**Crystals of four elements compared by bulk modulus and longitudinal speed of sound**

The table lists bulk modulus and longitudinal speed of sound for 15 crystals of four elements, all calculated at the MACE-MPA-0 level with MACE.

```
crystal              bulk modulus (GPa)  longitudinal speed of sound (km/s)
ZrTi3Si3Ge (Pm)                   145.5                               7.087
SrZr2PbO6 (Pmm2)                  127.0                               5.551
ZrHf2Sn3N8 (P1)                    75.2                               3.859
BaSrCuO3 (Pmmm)                    88.4                               5.124
ScTaGe2O8 (I-4)                   201.3                               6.768
TaMo2CN2 (Amm2)                   402.3                               7.465
Li4ZrPbO6 (C2)                     85.7                               5.163
Sc5MnAl2C2 (I4/mmm)                95.0                               7.462
YSc4GaN6 (P2/c)                   174.7                               8.063
LaYNb2O8 (P2)                     136.1                               6.131
Ti5GeSnC5 (Cm)                    177.7                               7.126
LaAgTeS (P2_1/c)                   53.9                               3.582
AlGa2As2P (P3m1)                   77.0                               5.492
ZrTi3N4O2 (Amm2)                  143.1                               7.359
LuScSi2O7 (C2)                    152.8                               7.176
```

Between LaAgTeS (3.582 km/s) and YSc4GaN6 (8.063 km/s) lies the whole spread of longitudinal speed of sound in this table. A higher longitudinal speed of sound tends to come with a higher bulk modulus in this set. Compare Sc5MnAl2C2 with ScTaGe2O8. The longitudinal speed of sound of Sc5MnAl2C2 is 7.462 km/s, that of ScTaGe2O8 6.768 km/s, and yet the bulk modulus of Sc5MnAl2C2 (95.0 GPa) is lower than that of ScTaGe2O8 (201.3 GPa). The 4 crystals that contain scandium have a mean longitudinal speed of sound of 7.367 km/s. The others average 5.813 km/s.